Crystals that contain antimony: elastic constant C33 and elastic constant C12

The following table covers 15 crystals that contain antimony and gives their elastic constant C33 and elastic constant C12 as calculated with PET-OMat-S in UPET.

```
crystal             C33 (GPa)  C12 (GPa)
Co2Pt2SnSb (R3m)          139        112
Fe2Pt2SnSb (R3m)          167        102
GdYPt2Sb2 (R3m)           162         66
CaAuSb (P6_3mc)            37         64
MnPdBiSb (P3m1)           108         49
YMgBiSb (P4/nmm)           70         44
Sc2AlSb3 (P-6m2)           77         43
La2NiCuSb4 (P-4m2)         81         41
Al6SbAs5 (P3m1)           130         38
Al4Sb3As (P3m1)           111         35
CdSnSb2 (I-42d)            47         33
La2BiSb (R-3m)             67         26
In5Bi2Sb3 (R3m)            64         25
In6Sb5As (P-4m2)           55         21
KMgSb (P4/nmm)             32          8
```

- Fe2Pt2SnSb tops the table in elastic constant C33 with 167 GPa. KMgSb sits at the bottom with 32 GPa.
- Crystals with a higher elastic constant C33 mostly have a higher elastic constant C12 as well.
- The trend fails for Al4Sb3As against CaAuSb: Al4Sb3As leads in elastic constant C33 (111 GPa against 37 GPa), but its elastic constant C12 is lower (35 GPa against 64 GPa).
- For the 3 crystals that contain platinum, the elastic constant C33 averages 156 GPa. The rest average 73 GPa.

Whether all of these crystals can be made lies outside what these calculations show, and some of them exist only on paper.